# Table of maximum gap near the Fermi level and maximum atomic spin moment for point defects in crystals that contain scandium

For 11 point defects in crystals that contain scandium, the maximum gap near the Fermi level and maximum atomic spin moment were calculated with HSE06 using VASP 6.6.1, and the results are collected in the table below. The geometries used here were obtained from an earlier relaxation with PBE.

```
crystal     crystal structure                        defect  max. gap near the Fermi level (eV)  max. spin moment of an atom (μB)
Y3ScO6                     R3    Hf-doped, cell of 30 atoms                                5.45                              0.22
ScAl3N4                    Cm    Hf-doped, cell of 32 atoms                                3.56                              0.20
ScAlO3                     Cm                      16.7% Ti                                2.97                              0.75
ScZnInO4                 Imma  In vacancy, cell of 27 atoms                                2.32                              0.47
LuScTa2O8                  P2    Mo-doped, cell of 24 atoms                                2.15                              0.84
ScNbPb2O6                Amm2                       16.7% N                                1.63                              0.56
Sc3Al2InN6               P3m1    Pb-doped, cell of 36 atoms                                1.25                              0.22
ScAl2Ga3N6               P31m                      16.7% Pb                                1.16                              0.17
ScAlSb2                   R3m    Zr-doped, cell of 28 atoms                                0.92                              0.28
ScGa2InO6               P-3m1     P-doped, cell of 30 atoms                                0.86                              0.35
YScAlN3                  P3m1  Al vacancy, cell of 23 atoms                                0.70                              0.38
```

Of the crystals listed, Hf-doped Y3ScO6 has the largest maximum gap near the Fermi level (5.45 eV) and the Al vacancy in YScAlN3 the smallest (0.70 eV). Sorting by maximum gap near the Fermi level does not bring the maximum atomic spin moment into any recognisable order.